For 14 crystals of space group Pm, the shear modulus and lattice parameter a were calculated in VASP at the PBE+D3(BJ) level and are listed in the table. The mean atomic mass is not a calculated result. It follows from the formula.

<table>
<tr><th>crystal</th><th>mean atomic mass (u)</th><th>shear modulus (GPa)</th><th>a (Å)</th></tr>
<tr><td>Mo4TeSe7</td><td>89</td><td>40.6</td><td>5.7185</td></tr>
<tr><td>ZrHfSeS3</td><td>74</td><td>27.4</td><td>5.8442</td></tr>
<tr><td>ZrTiS6</td><td>41</td><td>26.4</td><td>5.0017</td></tr>
<tr><td>HfTiAs2Br2</td><td>89</td><td>22.2</td><td>6.1351</td></tr>
<tr><td>GeSnSe2S2</td><td>69</td><td>22.0</td><td>5.8628</td></tr>
<tr><td>ZnSn5O6</td><td>63</td><td>22.0</td><td>6.0537</td></tr>
<tr><td>Al4Se3S</td><td>47</td><td>18.9</td><td>6.3774</td></tr>
<tr><td>Ga3InSe4</td><td>80</td><td>18.3</td><td>6.6511</td></tr>
<tr><td>GaIn3S4</td><td>68</td><td>18.0</td><td>6.5965</td></tr>
<tr><td>GaInSe2</td><td>86</td><td>17.1</td><td>6.7620</td></tr>
<tr><td>GaIn3Se4</td><td>91</td><td>16.0</td><td>6.8829</td></tr>
<tr><td>GaIn3Te4</td><td>116</td><td>14.6</td><td>7.3857</td></tr>
<tr><td>NbInP2Br2</td><td>72</td><td>11.1</td><td>6.0296</td></tr>
<tr><td>NbAlAs2Br2</td><td>72</td><td>10.7</td><td>6.2377</td></tr>
</table>

The shear modulus is highest for Mo4TeSe7 and lowest for NbAlAs2Br2, with values of 40.6 GPa and 10.7 GPa. The shear modulus and the lattice parameter a tend to move in opposite directions: where the shear modulus is higher, the lattice parameter a is usually smaller. Ga3InSe4 goes against this tendency. Its shear modulus is higher than that of NbInP2Br2 (18.3 GPa against 11.1 GPa), yet its lattice parameter a is larger (6.6511 Å against 6.0296 Å). GaInSe2 and NbAlAs2Br2 form a further exception. GaInSe2's shear modulus is higher, at 17.1 GPa against 10.7 GPa, and still its lattice parameter a is larger: 6.7620 Å against 6.2377 Å for NbAlAs2Br2. Averaged over the 6 crystals that contain indium, the shear modulus is 15.8 GPa. For the rest it is 23.8 GPa.